Crystals of space group P3m1 that contain tellurium: transverse speed of sound, minimum optical phonon frequency and Young's modulus

Listed are 12 crystals of space group P3m1 that contain tellurium with their transverse speed of sound, minimum optical phonon frequency and Young's modulus, all computed at the PBEsol level in Quantum ESPRESSO.

| crystal | transverse speed of sound (km/s) | min. optical phonon at Γ (cm⁻¹) | Young's modulus (GPa) |
|---|---|---|---|
| Hg3TeS2 | 1.306 | 16.0 | 36.43 |
| MgCdTe2 | 1.593 | 31.2 | 33.08 |
| ZnCd3TeSe3 | 1.718 | 27.1 | 45.22 |
| ZnBeHgTe3 | 1.816 | 23.4 | 56.07 |
| Zn2CdTe3 | 1.840 | 29.9 | 51.59 |
| MgHg2Te3 | 1.380 | 19.5 | 33.73 |
| Zn4Te2SeS | 2.183 | 33.5 | 67.03 |
| Zn3Te2S | 2.189 | 37.3 | 67.03 |
| ZnCd2Te2Se | 1.728 | 30.0 | 45.80 |
| Mg3Te2S | 1.955 | 30.9 | 35.16 |
| Zn4TeS3 | 2.532 | 38.6 | 79.30 |
| ZnCd2TeS2 | 1.837 | 29.8 | 47.29 |

The highest minimum optical phonon frequency belongs to Zn4TeS3 (38.6 cm⁻¹), the lowest minimum optical phonon frequency to Hg3TeS2 (16.0 cm⁻¹). Crystals with a higher minimum optical phonon frequency mostly have a higher transverse speed of sound. Against this, MgCdTe2 has a higher minimum optical phonon frequency than ZnCd2TeS2 (31.2 cm⁻¹ against 29.8 cm⁻¹) but a lower transverse speed of sound (1.593 km/s against 1.837 km/s). The 3 crystals that contain mercury have a mean minimum optical phonon frequency of 19.6 cm⁻¹, the others one of 32.0 cm⁻¹. Such calculations leave open whether all of these crystals can be made, and some have never existed beyond paper.